# Calculated Poisson's ratio, minimum optical phonon frequency, elastic constant C13 and lattice parameter a for crystals of space group P31m

This page collects calculated values of Poisson's ratio, minimum optical phonon frequency, elastic constant C13 and lattice parameter a for 12 crystals of space group P31m. All calculations were carried out in LAMMPS with Stillinger-Weber.

| crystal | Poisson's ratio | min. optical phonon at Γ (cm⁻¹) | C13 (GPa) | a (Å) |
|---|---|---|---|---|
| CdHg5Te6 | 0.3390 | 40 | 30.03 | 7.92 |
| ZnHg5Te6 | 0.3437 | 40 | 31.56 | 7.84 |
| Hg6Te3SeS2 | 0.3518 | 44 | 36.86 | 7.56 |
| Hg6TeS5 | 0.3440 | 51 | 45.39 | 7.29 |
| Hg3SeS2 | 0.3405 | 51 | 44.31 | 7.26 |
| Zn6Te5Se | 0.3258 | 63 | 40.44 | 7.38 |
| Zn3Hg3TeSe2S3 | 0.3238 | 65 | 46.71 | 7.15 |
| Zn6Te5S | 0.3318 | 66 | 45.29 | 7.33 |
| Zn3Cd3TeSe3S2 | 0.2768 | 80 | 38.34 | 7.18 |
| Zn6Te3SeS2 | 0.3258 | 81 | 55.27 | 7.13 |
| Cd6TeS5 | 0.2382 | 85 | 30.03 | 7.28 |
| ZnCd5SeS5 | 0.2426 | 94 | 33.79 | 7.11 |

The highest Poisson's ratio in the table belongs to Hg6Te3SeS2 (0.3518), and the lowest to Cd6TeS5 (0.2382). Taken as a whole, the entries with a higher Poisson's ratio show a lower minimum optical phonon frequency in most cases.

Hg6TeS5 and CdHg5Te6 run counter to this tendency. Hg6TeS5 has the higher Poisson's ratio of the two, 0.3440 against 0.3390, but a higher minimum optical phonon frequency, 51 cm⁻¹ against 40 cm⁻¹. For the 4 entries that contain cadmium, the Poisson's ratio averages 0.2742. The corresponding mean for the other entries is 0.3359.